# Calculated volume per atom and formation energy of crystals of space group Imm2 that contain sulfur

We calculated the volume per atom and formation energy for 10 crystals of space group Imm2 that contain sulfur and collected the results in the table below. The method was r2SCAN, and the program was the unnamed code. The mean atomic mass depended only on the formula, so it was not part of the calculated results.

| crystal | mean atomic mass (u) | volume per atom (Å³) | formation energy (eV/atom) |
|---|---|---|---|
| Cd5TeSe3S | 96 | 29.31 | −0.72 |
| Al2W2SO7 | 47 | 11.20 | −2.21 |
| ZnCdHgS3 | 79 | 23.49 | −0.67 |
| ZnCd2S3 | 64 | 23.28 | −0.87 |
| Zn5TeSe2S2 | 68 | 22.49 | −0.82 |
| Al2W2S7O | 55 | 18.64 | −0.90 |
| Hg3TeSeS | 140 | 30.22 | −0.21 |
| Al2Se2S | 49 | 24.38 | −1.09 |
| In2Se2S | 84 | 29.01 | −0.70 |
| ZrHfSi2SeS | 73 | 17.91 | −1.22 |

Looking down the formation energy column, we found the largest value for Hg3TeSeS (−0.21 eV/atom) and the smallest for Al2W2SO7 (−2.21 eV/atom). The mean atomic mass and the formation energy tended to move together. Crystals whose mean atomic mass was higher mostly had a formation energy that was higher. The trend did not hold for every pair. Cd5TeSe3S had the higher mean atomic mass (96 u against 79 u), yet its formation energy (−0.72 eV/atom) was lower than that of ZnCdHgS3 (−0.67 eV/atom). It was also useful to average by group. For the 3 crystals that contain aluminium, the mean formation energy came to −1.40 eV/atom, compared with −0.74 eV/atom for the remaining crystals.